A table of outward shift of the neighbours and maximum shift of a host atom for zirconium vacancies in crystals that contain nitrogen

We calculated the outward shift of the neighbours and maximum shift of a host atom of 15 zirconium vacancies in crystals that contain nitrogen with PET-OMat-S, using UPET 0.3.1, and collected the results in the table below.

| crystal | crystal structure | defect | mean outward shift of neighbours (Å) | max. shift of a host atom (Å) |
|---|---|---|---|---|
| SrZrN2 | R-3m | Zr vacancy, cell of 27 atoms | 0.31 | 0.32 |
| ZrTiNbN3 | Imm2 | Zr vacancy, cell of 29 atoms | 0.04 | 0.23 |
| ZrCr2N3 | I4/mmm | Zr vacancy, cell of 23 atoms | 0.06 | 0.19 |
| ZrWN2 | P-6m2 | Zr vacancy, cell of 31 atoms | -0.10 | 0.19 |
| ZrTiN | Pmn2_1 | Zr vacancy, cell of 23 atoms | 0.09 | 0.15 |
| Zr4HfC2N3 | R3m | Zr vacancy (site 2 of 4), cell of 29 atoms | 0.14 | 0.14 |
| ZrNCl | – | Zr vacancy, sheet, cell of 23 atoms | 0.10 | 0.13 |
| Zr3CN2 | P-3m1 | Zr vacancy (next to 6 N), cell of 23 atoms | 0.12 | 0.12 |
| Zr4CN3 | P4/mmm | Zr vacancy (site 3 of 3), +2.4% biaxial strain in the (001) plane, cell of 31 atoms | 0.09 | 0.10 |
| Zr4HfN5 | R-3m | Zr vacancy (site 1 of 2), cell of 29 atoms | 0.09 | 0.09 |
| ZrTi2N3 | P-3m1 | Zr vacancy, cell of 23 atoms | 0.05 | 0.09 |
| ZrTiN2 | P-6m2 | Zr vacancy, cell of 35 atoms | 0.09 | 0.09 |
| Zr2HfN3 | P2/m | Zr vacancy (site 2 of 3), cell of 23 atoms | 0.08 | 0.08 |
| Zr2Hf3N5 | R-3m | Zr vacancy, cell of 29 atoms | 0.05 | 0.08 |
| ZrHfN2 | P4/mmm | Zr vacancy, cell of 31 atoms | 0.04 | 0.06 |

The maximum shift of a host atom is largest for the Zr vacancy in SrZrN2 (0.32 Å) and smallest for the Zr vacancy in ZrHfN2 (0.06 Å). In this set, the outward shift of the neighbours and the maximum shift of a host atom seem to vary independently of each other. Crystals that contain hafnium (5 of them) average 0.09 Å in maximum shift of a host atom, against 0.16 Å for the remainder.